## Mean nearest-neighbour distance and transverse speed of sound of crystals of space group Pm-3m

Using VASP at the PBEsol level, we obtain the mean nearest-neighbour distance and transverse speed of sound for 12 crystals of space group Pm-3m. The table below summarizes them.

```
crystal  mean nearest-neighbour distance (Å)  transverse speed of sound (km/s)
BaCd3F8                               2.3916                             1.933
La4AsN3                               2.7600                             2.984
CaPb3F8                               2.4379                             1.977
Sr3MgO4                               2.4935                             3.731
Si                                    2.5124                             2.831
Cs3NaI4                               3.7289                             1.129
Ca3MgO4                               2.3358                             5.023
Pb4Se3S                               3.0302                             1.914
CaZn3O4                               2.2069                             3.683
Rb4I3Cl                               3.5799                             1.297
Sc3PbS4                               2.6855                             3.075
Hf3VN4                                2.2125                             3.796
```

On the whole, the mean nearest-neighbour distance falls as the transverse speed of sound rises, although the trend admits exceptions. Sc3PbS4 and BaCd3F8 depart from the trend. With a transverse speed of sound of 3.075 km/s, Sc3PbS4 exceeds BaCd3F8 (1.933 km/s), yet the mean nearest-neighbour distance of Sc3PbS4, 2.6855 Å, is larger than that of BaCd3F8, 2.3916 Å. The mean nearest-neighbour distance spans a range from 2.2069 Å for CaZn3O4 to 3.7289 Å for Cs3NaI4.